Calculated defect formation energy and maximum shift of a host atom of point defects in crystals that contain oxygen

This table contains calculated defect formation energy and maximum shift of a host atom for 15 point defects in crystals that contain oxygen. Method: SevenNet-l3i5+D3(BJ). Program: SevenNet 0.13.0.

<table>
<tr><th>crystal</th><th>crystal structure</th><th>defect</th><th>defect formation energy (eV)</th><th>max. shift of a host atom (Å)</th></tr>
<tr><td>ZrHf3O8</td><td>Pmmm</td><td>O vacancy (site 1 of 4), cell of 23 atoms</td><td>7.01</td><td>0.053</td></tr>
<tr><td>Na2HgO2</td><td>I4/mmm</td><td>Na-on-Hg antisite, cell of 25 atoms</td><td>0.20</td><td>0.113</td></tr>
<tr><td>MgGaInO4</td><td>R3m</td><td>Mg vacancy, cell of 27 atoms</td><td>8.80</td><td>0.135</td></tr>
<tr><td>ZrO2</td><td>P4_2/nmc</td><td>Li interstitial, cell of 49 atoms</td><td>-0.05</td><td>0.166</td></tr>
<tr><td>ZrHfPb2O6</td><td>R3m</td><td>Hf-on-Pb antisite (site 1 of 2), cell of 30 atoms</td><td>0.01</td><td>0.166</td></tr>
<tr><td>CaLi2SiO4</td><td>I-42m</td><td>Ca-on-Li antisite, cell of 32 atoms</td><td>2.17</td><td>0.259</td></tr>
<tr><td>MgZn2O3</td><td>P3m1</td><td>Mg vacancy (site 1 of 2), cell of 35 atoms</td><td>8.29</td><td>0.273</td></tr>
<tr><td>SiSn3O8</td><td>Cmmm</td><td>O vacancy (next to 3 Sn), cell of 23 atoms</td><td>4.42</td><td>0.279</td></tr>
<tr><td>Y2O3</td><td>Ia-3</td><td>H interstitial, cell of 41 atoms</td><td>1.13</td><td>0.294</td></tr>
<tr><td>CdO</td><td>P4_2/mnm</td><td>O vacancy, cell of 31 atoms</td><td>2.70</td><td>0.327</td></tr>
<tr><td>AlGaIn2O6</td><td>Cm</td><td>In vacancy (6-fold site), cell of 29 atoms</td><td>6.90</td><td>0.375</td></tr>
<tr><td>Al2CdSnO6</td><td>P-3m1</td><td>O vacancy (next to 3 Al), cell of 29 atoms</td><td>5.95</td><td>0.497</td></tr>
<tr><td>Zn2Al3GaO8</td><td>R-3m</td><td>O vacancy (next to 2 Al, 1 Ga and 1 Zn), cell of 27 atoms</td><td>5.92</td><td>0.498</td></tr>
<tr><td>BaCuB2O5</td><td>C2</td><td>H interstitial, cell of 28 atoms</td><td>-0.64</td><td>0.705</td></tr>
<tr><td>Li3TaO4</td><td>Pmn2_1</td><td>Ta vacancy, cell of 31 atoms</td><td>14.22</td><td>1.631</td></tr>
</table>

In this set, the maximum shift of a host atom shows no clear dependence on the defect formation energy.

The defects are neutral. Their energies refer to atoms exchanged with the pure elements.